# Calculated mean nearest-neighbour distance and density for crystals of space group P-6m2 that contain germanium

The table lists the mean nearest-neighbour distance and density of 15 crystals of space group P-6m2 that contain germanium, calculated with PBEsol in VASP.

| crystal | mean nearest-neighbour distance (Å) | density (g/cm³) |
|---|---|---|
| MnGa2GeO6 | 1.93 | 5.58 |
| MgZr4GeC2 | 2.48 | 5.79 |
| La2MoGeN4 | 2.33 | 7.54 |
| Pd8SiGe3 | 2.54 | 10.51 |
| Co2Pd2SiGe | 2.43 | 9.43 |
| ZnGa2GeO6 | 1.88 | 5.74 |
| ZnAl2GeO6 | 1.85 | 4.61 |
| ZnIn2GeO6 | 1.96 | 6.43 |
| GeSn2O3 | 2.42 | 6.89 |
| Zr4AlGe | 2.82 | 6.62 |
| Pd4GePb | 2.63 | 12.12 |
| TaPt4Ge | 2.60 | 18.27 |
| Mn3Fe3Ge2 | 2.47 | 8.69 |
| Fe2GeSn | 2.51 | 8.08 |
| VGeH | 2.07 | 6.73 |

A larger mean nearest-neighbour distance was, as a rule, accompanied by a higher density. One deviation concerned Zr4AlGe and Co2Pd2SiGe. Although Zr4AlGe had the larger mean nearest-neighbour distance, with 2.82 Å against 2.43 Å, its density (6.62 g/cm³) was lower than that of Co2Pd2SiGe (9.43 g/cm³).